I calculated the volume per atom, formation energy and density of 17 crystals of three elements with LDA in SIESTA, and the table below lists the results. Unlike the other columns, the mean atomic mass needs no calculation, since the formula fixes it. LDA tends to give slightly smaller volumes than measured, and therefore slightly high densities.

```json
[
  {"crystal": "MnReS4 (P-1)", "volume per atom (Å³)": 16.26, "formation energy (eV/atom)": -0.820, "density (g/cm³)": 6.287, "mean atomic mass (u)": 61.56},
  {"crystal": "Hg6TeSe5 (R3)", "volume per atom (Å³)": 29.12, "formation energy (eV/atom)": -0.202, "density (g/cm³)": 8.202, "mean atomic mass (u)": 143.83},
  {"crystal": "WMoTe4 (Cm)", "volume per atom (Å³)": 24.60, "formation energy (eV/atom)": -0.103, "density (g/cm³)": 8.891, "mean atomic mass (u)": 131.70},
  {"crystal": "ZrInN2 (P4/mmm)", "volume per atom (Å³)": 12.32, "formation energy (eV/atom)": -1.118, "density (g/cm³)": 7.885, "mean atomic mass (u)": 58.51},
  {"crystal": "Ba3P2O8 (R-3m)", "volume per atom (Å³)": 13.83, "formation energy (eV/atom)": -3.314, "density (g/cm³)": 5.561, "mean atomic mass (u)": 46.30},
  {"crystal": "NbCrC (P2/m)", "volume per atom (Å³)": 11.44, "formation energy (eV/atom)": -0.301, "density (g/cm³)": 7.595, "mean atomic mass (u)": 52.30},
  {"crystal": "ScSbS3 (C2/m)", "volume per atom (Å³)": 20.20, "formation energy (eV/atom)": -1.174, "density (g/cm³)": 4.322, "mean atomic mass (u)": 52.58},
  {"crystal": "Si2SnO6 (C222)", "volume per atom (Å³)": 15.55, "formation energy (eV/atom)": -2.509, "density (g/cm³)": 3.214, "mean atomic mass (u)": 30.10},
  {"crystal": "Ca2TeSe (P-6m2)", "volume per atom (Å³)": 27.60, "formation energy (eV/atom)": -1.899, "density (g/cm³)": 4.313, "mean atomic mass (u)": 71.68},
  {"crystal": "LiAgH2 (R-3m)", "volume per atom (Å³)": 8.82, "formation energy (eV/atom)": -0.220, "density (g/cm³)": 5.501, "mean atomic mass (u)": 29.21},
  {"crystal": "YAl3Ag2 (P6/mmm)", "volume per atom (Å³)": 18.15, "formation energy (eV/atom)": -0.361, "density (g/cm³)": 5.880, "mean atomic mass (u)": 64.27},
  {"crystal": "AlIn3N4 (Cm)", "volume per atom (Å³)": 13.84, "formation energy (eV/atom)": -0.691, "density (g/cm³)": 6.409, "mean atomic mass (u)": 53.43},
  {"crystal": "Ir4SiGe3 (Pm)", "volume per atom (Å³)": 14.93, "formation energy (eV/atom)": -0.391, "density (g/cm³)": 14.109, "mean atomic mass (u)": 126.86},
  {"crystal": "ZnSn3O4 (P-1)", "volume per atom (Å³)": 16.63, "formation energy (eV/atom)": -1.440, "density (g/cm³)": 6.061, "mean atomic mass (u)": 60.69},
  {"crystal": "Hf3TiS8 (Cmmm)", "volume per atom (Å³)": 18.24, "formation energy (eV/atom)": -1.406, "density (g/cm³)": 6.370, "mean atomic mass (u)": 69.98},
  {"crystal": "Bi3Se2S (P-3m1)", "volume per atom (Å³)": 26.23, "formation energy (eV/atom)": -0.253, "density (g/cm³)": 8.618, "mean atomic mass (u)": 136.16},
  {"crystal": "B3SbAs2 (P3m1)", "volume per atom (Å³)": 14.99, "formation energy (eV/atom)": 0.143, "density (g/cm³)": 5.613, "mean atomic mass (u)": 50.67}
]
```

Where the density is higher, the mean atomic mass tends to be higher too, with some exceptions. Compare NbCrC with Ca2TeSe: the first has the higher density (7.595 g/cm³ against 4.313 g/cm³) and still the lower mean atomic mass (52.30 u against 71.68 u). Although the atoms of Ca2TeSe are heavier than those of NbCrC, Ca2TeSe is the less dense crystal. Its volume per atom, 27.60 Å³, is large enough compared with 11.44 Å³ to outweigh the extra mass. The 3 crystals that contain oxygen have a mean density of 4.945 g/cm³, the others one of 7.143 g/cm³.